In ABINIT, with PBE+D3(BJ), the band gaps were calculated for 12 crystals of two elements, and the table reports the results. Before these calculations, all structures were relaxed with PBEsol. From the formula alone follows the mean atomic mass, which is therefore not a calculated quantity.

| crystal | structure | mean atomic mass (u) | band gap (eV) |
|---|---|---|---|
| CdTe | P6_3mc | 120.00 | 0.810 |
| ZnO | zinc blende | 40.69 | 0.759 |
| SiO2 | rutile | 20.03 | 5.412 |
| CdTe | P6_222 | 120.00 | 0.180 |
| Al2O3 | R-3 | 20.39 | 5.955 |
| Al2O3 | C2/m | 20.39 | 4.682 |
| ZnTe | P6_222 | 96.49 | 0.517 |
| Si3N4 | I-43d | 20.04 | 4.131 |
| ZnS | P6_3mc | 48.72 | 2.241 |
| MgF2 | fluorite | 20.77 | 6.468 |
| Si3N4 | Fd-3m | 20.04 | 3.436 |
| RbO | Immm | 50.73 | 1.915 |

The band gap ranges from 0.180 eV for CdTe (P6_222) to 6.468 eV for MgF2. Taken over the whole table, a smaller band gap is mostly found together with a higher mean atomic mass. An exception is MgF2 against Si3N4 (I-43d): MgF2 has the higher mean atomic mass of the two (20.77 u against 20.04 u), yet its band gap of 6.468 eV is larger than that of Si3N4 (I-43d) (4.131 eV). Another exception is Al2O3 (R-3) compared with Si3N4 (Fd-3m). Although the mean atomic mass of Al2O3 (R-3) is higher (20.39 u versus 20.04 u), its band gap (5.955 eV) is larger than that of Si3N4 (Fd-3m) (3.436 eV). Of the entries, 3 contain tellurium, and their mean band gap is 0.502 eV, compared with 3.889 eV for the remaining crystals.